Calculated Fermi velocity and lattice parameter c for crystals of the NiAs type

The table lists Fermi velocity and lattice parameter c for 9 crystals of the NiAs type. All values were calculated with r2SCAN in the unnamed code.

```json
[
  {"crystal": "PtSn", "mean Fermi velocity (×10⁵ m/s)": 10.34, "c (Å)": 5.477},
  {"crystal": "PtBi", "mean Fermi velocity (×10⁵ m/s)": 9.24, "c (Å)": 5.536},
  {"crystal": "PtSb", "mean Fermi velocity (×10⁵ m/s)": 7.73, "c (Å)": 5.518},
  {"crystal": "NiSn", "mean Fermi velocity (×10⁵ m/s)": 7.24, "c (Å)": 5.044},
  {"crystal": "GaP", "mean Fermi velocity (×10⁵ m/s)": 7.15, "c (Å)": 6.042},
  {"crystal": "AlAs", "mean Fermi velocity (×10⁵ m/s)": 6.93, "c (Å)": 5.934},
  {"crystal": "PtAs", "mean Fermi velocity (×10⁵ m/s)": 6.64, "c (Å)": 5.466},
  {"crystal": "PdTe", "mean Fermi velocity (×10⁵ m/s)": 5.96, "c (Å)": 5.734},
  {"crystal": "TiN", "mean Fermi velocity (×10⁵ m/s)": 4.53, "c (Å)": 5.133}
]
```

Across these crystals, lattice parameter c does not follow Fermi velocity in any clear way. The Fermi velocity ranges from 4.53 ×10⁵ m/s for TiN to 10.34 ×10⁵ m/s for PtSn. Down the group the Fermi velocity climbs without a break: PtAs 6.64 ×10⁵ m/s, PtSb 7.73 ×10⁵ m/s, PtBi 9.24 ×10⁵ m/s. Of the crystals listed, 4 contain platinum. For them the Fermi velocity averages 8.49 ×10⁵ m/s. The remaining crystals average 6.36 ×10⁵ m/s.